The table lists the band gap and mean nearest-neighbour distance of 11 crystals of four elements. All values were calculated with RPBE in SIESTA 5.4.2.

```
crystal	structure	band gap (eV)	mean nearest-neighbour distance (Å)
Mg2TiSiO6	R3	3.3	1.8898
Sc2AlGaO6	R3	4.3	1.9697
Sc2AlInO6	R3	3.4	2.0136
HfSiCN	P4/mmm	0.0	2.1827
Cu2ZnSnS4	I-42m	0.0	2.3924
NiPdPt2Si4	Pm	0.0	2.4174
CoPd4PtSi3	Pm	0.0	2.4655
Zr3CoPd2Ge3	Amm2	0.0	2.6082
KNaTa2S6	P4/mmm	0.0	2.6352
AlGa5Sb5As	Cm	0.0	2.6703
TaNbAl4Ni2	Cm	0.0	2.6862
```

Where the mean nearest-neighbour distance is larger, the band gap is usually smaller. The tendency does not hold for Sc2AlGaO6 and Mg2TiSiO6. Although the mean nearest-neighbour distance of Sc2AlGaO6 is larger (1.9697 Å against 1.8898 Å), its band gap is larger (4.3 eV against 3.3 eV). The mean nearest-neighbour distance is largest for TaNbAl4Ni2 and smallest for Mg2TiSiO6.